### Zinc vacancies: calculated maximum shift of a host atom and maximum gap near the Fermi level

The table below summarises the maximum shift of a host atom and maximum gap near the Fermi level of 12 zinc vacancies. All values were obtained from PBE calculations performed in VASP 6.6.1.

\begin{tabular}{lrrrr}
\hline
crystal & crystal structure & defect & max. shift of a host atom (Å) & max. gap near the Fermi level (eV) \\
\hline
Mg3ZnO4 & Pm-3m & Zn vacancy, cell of 31 atoms & 0.136 & 2.9 \\
MgZn3O4 & Pmm2 & Zn vacancy (site 2 of 2), cell of 31 atoms & 0.218 & 1.4 \\
ZnTe & I-4m2 & Zn vacancy, −1\% biaxial strain in the (001) plane, cell of 31 atoms & 0.185 & 1.2 \\
Zn2SiGeN4 & Pc & Zn vacancy (site 1 of 2), cell of 31 atoms & 0.189 & 2.2 \\
Zn2SiO4 & I-42d & Zn vacancy, cell of 27 atoms & 0.125 & 2.8 \\
MgZn2O3 & Cm & Zn vacancy (site 1 of 4), cell of 23 atoms & 0.209 & 1.6 \\
Mg2ZnCdO4 & P3m1 & Zn vacancy, cell of 31 atoms & 0.228 & 1.1 \\
MgZnTe2 & P3m1 & Zn vacancy (site 2 of 2), cell of 31 atoms & 0.295 & 1.3 \\
ZnSiO3 & Imm2 & Zn vacancy, cell of 29 atoms & 0.209 & 2.6 \\
Mg3Zn2O5 & C2/m & Zn vacancy, cell of 29 atoms & 0.162 & 2.7 \\
Mg2ZnO3 & Immm & Zn vacancy, cell of 29 atoms & 0.153 & 3.1 \\
Zn2Cd2Te3Se & Pmm2 & Zn vacancy, cell of 31 atoms & 0.194 & 0.8 \\
\hline
\end{tabular}

A larger maximum shift of a host atom is, for the most part, accompanied by a smaller maximum gap near the Fermi level. The Zn vacancy in ZnSiO3 and the Zn vacancy in ZnTe run counter to this tendency. The maximum shift of a host atom of the Zn vacancy in ZnSiO3 (0.209 Å) exceeds that of the Zn vacancy in ZnTe (0.185 Å), whereas the maximum gap near the Fermi level of the Zn vacancy in ZnSiO3 (2.6 eV) is larger than that of the Zn vacancy in ZnTe (1.2 eV).

Another deviation concerns the Zn vacancy in MgZn3O4 and the Zn vacancy in Zn2Cd2Te3Se. Although the maximum shift of a host atom of the Zn vacancy in MgZn3O4 is larger (0.218 Å versus 0.194 Å), its maximum gap near the Fermi level is larger (1.4 eV versus 0.8 eV). A mean maximum gap near the Fermi level of 1.1 eV is obtained for the 3 crystals that contain tellurium, as opposed to 2.3 eV for the rest of the set. The largest maximum gap near the Fermi level in the table belongs to the Zn vacancy in Mg2ZnO3 (3.1 eV), and the smallest to the Zn vacancy in Zn2Cd2Te3Se (0.8 eV).